### Results table: formation energy, density and mean nearest-neighbour distance of crystals of space group Amm2

Calculated with PBEsol in the unnamed plane-wave code, the formation energy, density and mean nearest-neighbour distance of 7 crystals of space group Amm2 are collected in the table below. The mean atomic mass is not a calculated result. It follows directly from the formula.

```
crystal      formation energy (eV/atom)  mean atomic mass (u)  density (g/cm³)  mean nearest-neighbour distance (Å)
B4Sb3As                           0.306                  60.4             6.00                                 2.17
BaSrZr2O6                        -3.353                  50.3             5.82                                 2.20
TiTaSi4                          -0.522                  56.9             6.63                                 2.50
ZrNbSi8Ge2                       -0.066                  46.2             4.58                                 2.51
Sr5CaGeSnO2                      -1.542                  70.2             4.67                                 2.65
Ni2CuAg3Sn2                       0.036                  92.7             9.90                                 2.70
GdY5                              0.003                 100.3             5.33                                 3.48
```

The largest mean nearest-neighbour distance in the table belongs to GdY5 (3.48 Å), the smallest to B4Sb3As (2.17 Å). By and large, mean atomic mass increases along with mean nearest-neighbour distance across these crystals. One exception: ZrNbSi8Ge2 has the larger mean nearest-neighbour distance (2.51 Å against 2.17 Å for B4Sb3As), yet its mean atomic mass (46.2 u) is lower than that of B4Sb3As (60.4 u). Close in mean nearest-neighbour distance (2.65 Å vs. 2.70 Å), Sr5CaGeSnO2 and Ni2CuAg3Sn2 still differ clearly in mean atomic mass: 70.2 u against 92.7 u.